For 14 crystals that contain arsenic, we calculated the degrees of spin polarisation near the Fermi level with r2SCAN, using the unnamed plane-wave code. The results are collected in the table below. The crystal structures had been relaxed with PBEsol before these calculations. The mean atomic mass in the table is not a result of the calculations but follows directly from the formula.

```
crystal      structure  mean atomic mass (u)  degree of spin polarisation (%)
CaTiAsBr          Pmm2                 60.69                             88.2
SmCoAsF         P4/nmm                 75.80                             78.4
Cr3RuAs4          P2/m                 69.59                             41.0
Ni8AsC          P4/mmm                 55.65                             36.9
BaCo2As2        I4/mmm                 81.01                             31.5
Cr3FeAs4          P2/m                 63.94                             27.8
Cr3MoAs4          P2/m                 68.95                             27.3
Ba2Mn3As2O2     I4/mmm                 69.04                             24.0
MnCrAs2           Pnnm                 64.19                             21.5
CaMnAsBr          Pmm2                 62.46                             19.8
KFe2As2         I4/mmm                 60.13                             17.1
Mn3As2            C2/m                 62.93                             10.6
EuFe2As2        I4/mmm                 82.70                              4.2
Mn3WAs2P2           Pm                 70.06                              0.4
```

Within this table, the degree of spin polarisation near the Fermi level and the mean atomic mass show no clear relation. The 5 crystals that contain manganese have a mean degree of spin polarisation near the Fermi level of 15.3 %, the others one of 39.2 %. The degree of spin polarisation near the Fermi level ranges from 0.4 % for Mn3WAs2P2 to 88.2 % for CaTiAsBr.